## Calculated volume per atom and density of elemental crystals

Calculations with r2SCAN in VASP gave the volume per atom and density of 11 elemental crystals, which are collected in the table below.

```
crystal  structure  volume per atom (Å³)  density (g/cm³)
Rb            Cmcm                  92.8             1.53
Ba            Cmce                  68.5             3.33
Bi         diamond                  47.3             7.33
La           Pm-3n                  36.9             6.26
Tl            R-3m                  30.2            11.24
Sn            R-3m                  28.7             6.87
Ge            Imma                  18.6             6.47
Ti          P6/mmm                  17.1             4.64
W            Pm-3n                  16.2            18.87
Re            Fmmm                  15.8            19.60
Cu            Cmcm                  11.6             9.14
```

The volume per atom ranged from 11.6 Å³ for Cu to 92.8 Å³ for Rb. The table showed a tendency for the density to be lower in crystals where the volume per atom was larger. This tendency did not hold for Bi and Ti. Although Bi had the larger volume per atom (47.3 Å³ against 17.1 Å³), its density of 7.33 g/cm³ was higher than the 4.64 g/cm³ of Ti. Although each atom of Bi took up more volume, Bi was denser than Ti. This was because its average atomic mass, 209 u, was higher than that of Ti, 48 u. Another such case was found for Tl and Ge. Of the two, Tl had the larger volume per atom, at 30.2 Å³ compared with 18.6 Å³ for Ge, but its density was higher, at 11.24 g/cm³ against 6.47 g/cm³. The higher density of Tl compared with Ge came from mass, not packing. Its atoms were heavier on average (204 u against 73 u), while its volume per atom was in fact the larger.